Calculated values of band gap and formation energy for crystals that contain sulfur

For 10 crystals that contain sulfur, the band gap and formation energy were calculated with WC, using Quantum ESPRESSO 7.5, and are given in the following table.

| crystal | structure | band gap (eV) | formation energy (eV/atom) |
|---|---|---|---|
| Zn6TeSe3S2 | P3m1 | 0.21 | -0.631 |
| SnS2 | I-42d | 1.69 | -0.309 |
| Hg3TeS2 | P3m1 | 0.00 | -0.132 |
| MgZnHgS3 | P3m1 | 0.81 | -0.775 |
| GeSnS4 | I-4 | 1.93 | -0.321 |
| GeS2 | I-42d | 2.32 | -0.325 |
| MgCdHgS3 | P3m1 | 0.63 | -0.733 |
| Zn3TeS2 | P3m1 | 0.24 | -0.625 |
| Cd6TeSe3S2 | P3m1 | 0.00 | -0.521 |
| La3TeS2 | I4/mmm | 0.00 | -1.936 |

The formation energy gives no reliable indication of the band gap in this set. The highest formation energy in the table belongs to Hg3TeS2, with -0.132 eV/atom, and the lowest to La3TeS2, with -1.936 eV/atom.